Crystals that contain selenium: band gap and volume per atom

The table lists the band gap and volume per atom of 6 crystals that contain selenium, calculated with r2SCAN+SOC in the unnamed plane-wave code.

```
crystal    structure  band gap (eV)  volume per atom (Å³)
HgSe     zinc blende            0.0                29.236
Hg4SeS3         P3m1            0.0                26.613
CdPbSe2       P4/mmm            0.0                26.185
Zn4SeS3         P3m1            2.1                20.353
Cd4SeS3         P3m1            1.2                26.209
ZnSe        wurtzite            1.8                22.758
```

As a tendency, the band gap is smaller where the volume per atom is larger. Compare Cd4SeS3 and CdPbSe2: Cd4SeS3 has the larger volume per atom (26.209 Å³, 26.185 Å³), but the larger band gap (1.2 eV, 0.0 eV). Across Zn4SeS3 2.1 eV, Cd4SeS3 1.2 eV, Hg4SeS3 0.0 eV, where one element moves down its group, the band gap drops step by step.